In the table below are the density and mean nearest-neighbour distance of 8 crystals that contain aluminium. These values were not taken from elsewhere but calculated by us with GFN1-xTB in tblite 0.8.0.

| crystal | structure | density (g/cm³) | mean nearest-neighbour distance (Å) |
|---|---|---|---|
| Al6GaP7 | Cm | 2.464 | 2.4054 |
| Al7InP8 | R3m | 2.588 | 2.4106 |
| Al3BP4 | Amm2 | 2.339 | 2.2407 |
| Al3InP4 | P-4m2 | 2.921 | 2.4274 |
| Al3InP4 | Pm | 2.924 | 2.4184 |
| AlIn3P4 | R3m | 4.094 | 2.5102 |
| Al2Ga4SbP5 | Cm | 3.696 | 2.4229 |
| Al3AsP2 | Pmn2_1 | 2.809 | 2.3877 |

As the mean nearest-neighbour distance becomes larger, the density generally becomes higher as well, though a few crystals may depart from this pattern. Against this trend, Al6GaP7 combines a larger mean nearest-neighbour distance than Al3AsP2 (2.4054 Å versus 2.3877 Å) with a density that is lower (2.464 g/cm³ versus 2.809 g/cm³). The mean nearest-neighbour distance ranges from 2.2407 Å for Al3BP4 up to 2.5102 Å for AlIn3P4. Al3InP4 (Pm) and Al2Ga4SbP5 have almost the same mean nearest-neighbour distance (2.4184 Å and 2.4229 Å), yet their density differs clearly, at 2.924 g/cm³ and 3.696 g/cm³.